We report here the band gap and electron affinity of 13 films with (110) faces, as calculated at the r2SCAN level in the unnamed code.

| crystal | crystal structure | film | band gap (eV) | electron affinity (eV) |
|---|---|---|---|---|
| PaYO4(110) | I4_1/amd | 5.7 Å | 3.309 | 1.475 |
| Ti3Pb2O8(110) | C2/m | 5.3 Å | 3.109 | 2.736 |
| TiNiGe(110) | half-Heusler | 7.9 Å | 0.172 | 4.051 |
| MgO(110) | rock salt | 10.4 Å | 2.687 | 2.138 |
| InP(110) | zinc blende | 4.2 Å | 2.091 | 3.519 |
| HfO2(110) | P2_1/c | 7.2 Å | 4.508 | 1.785 |
| Mg5Ni2O7(110) | – | 10 Å, Ni at the surface | 0.662 | 4.761 |
| Ga2GeTe(110) | I-42d | 16.8 Å | 0.821 | 3.971 |
| KNaSe(110) | half-Heusler | 7.7 Å | 2.225 | 1.823 |
| Ge(110) | diamond | 14.3 Å, H-capped | 0.815 | 3.560 |
| Mg2As2O7(110) | C2/m | 15.5 Å | 4.319 | 3.670 |
| Cd2Ge2As3P(110) | – | 8 Å, P at the surface | 0.885 | 4.440 |
| SiGe(110) | zinc blende | 9.9 Å, H-capped | 1.314 | 3.317 |

HfO2(110) shows the largest band gap (4.508 eV) and TiNiGe(110) the smallest (0.172 eV). Broadly speaking, the band gap and the electron affinity move in opposite directions: where the former is larger, the latter is usually smaller. The comparison of Mg2As2O7(110) with KNaSe(110) runs counter to this trend. Although Mg2As2O7(110) has the larger band gap of the two (4.319 eV against 2.225 eV), its electron affinity is larger (3.670 eV against 1.823 eV).